Mean nearest-neighbour distance, density and formation energy in a set of crystals of space group C2/m that contain selenium

Below are mean nearest-neighbour distance, density and formation energy for 8 crystals of space group C2/m that contain selenium. They come from calculations with PET-OMat-S, carried out in UPET. The mean atomic mass needs no calculation, since it follows from the formula of each crystal.

| crystal | mean atomic mass (u) | mean nearest-neighbour distance (Å) | density (g/cm³) | formation energy (eV/atom) |
|---|---|---|---|---|
| Pb3Te2Se | 159 | 3.1726 | 7.884 | -0.46 |
| Sn3Te2Se | 115 | 3.0897 | 6.144 | -0.34 |
| SnPb5Se6 | 136 | 3.0711 | 7.595 | -0.54 |
| Sn2Pb3Se2S3 | 111 | 2.9508 | 6.745 | -0.50 |
| Ge3Te2Se | 92 | 2.8997 | 5.965 | -0.11 |
| Mg3Te2Se | 68 | 2.8649 | 4.555 | -0.93 |
| Cd2TeSe | 108 | 2.8135 | 6.686 | -0.38 |
| Nb5Se2S2 | 76 | 2.5729 | 6.919 | -0.78 |

The highest density in the table belongs to Pb3Te2Se (7.884 g/cm³), the lowest to Mg3Te2Se (4.555 g/cm³). In most pairs of crystals, the one with the higher density also has the higher mean atomic mass. Nb5Se2S2 and Sn3Te2Se go against this tendency. Nb5Se2S2 has the higher density (6.919 g/cm³ against 6.144 g/cm³), yet its mean atomic mass is lower (76 u against 115 u). One might expect Sn3Te2Se to be denser than Nb5Se2S2, given its heavier atoms. It is less dense because its atoms take up more room: 31.09 Å³ per atom versus 18.31 Å³. With density being mean atomic mass over volume per atom, that is the full explanation. Averaged over the 3 crystals that contain lead, the density is 7.408 g/cm³. For the rest it is 6.054 g/cm³.